## Minimum direct gap, volume per atom, formation energy and density of crystals of space group R-3m

The table lists the minimum direct gap, volume per atom, formation energy and density of 12 crystals of space group R-3m, calculated with PBEsol in the unnamed plane-wave code.

```
crystal	minimum direct gap (eV)	volume per atom (Å³)	formation energy (eV/atom)	density (g/cm³)
LiAlO2	6.49	8.04	-2.79	3.403
Mg6CdO7	2.56	9.87	-2.50	4.451
Mg6SnO7	1.02	10.19	-2.44	4.385
NaLiCl2	5.47	19.02	-1.85	2.201
InCuO2	0.70	13.64	-1.16	6.404
Ca6As3P	0.87	30.95	-0.90	2.663
InAlN2	2.29	10.42	-0.46	6.767
Cs3K2AgSb2	1.46	40.05	-0.42	4.293
NbAgN2	0.80	13.14	-0.42	7.229
SnPb6Te7	0.51	33.09	-0.36	8.083
GePb4Te5	0.50	31.80	-0.31	8.039
MgZn3C4N8	2.53	10.57	-0.19	3.736
```

Sorted by minimum direct gap, the crystals fall roughly into the reverse order by density. A larger minimum direct gap usually comes with a lower density. The tendency does not hold for Mg6CdO7 and Ca6As3P. The minimum direct gap of Mg6CdO7, 2.56 eV, is larger than that of Ca6As3P, 0.87 eV, but its density, 4.451 g/cm³, is higher than the 2.663 g/cm³ of Ca6As3P. LiAlO2 has the largest minimum direct gap in the table (6.49 eV). The smallest minimum direct gap is found for GePb4Te5 (0.50 eV).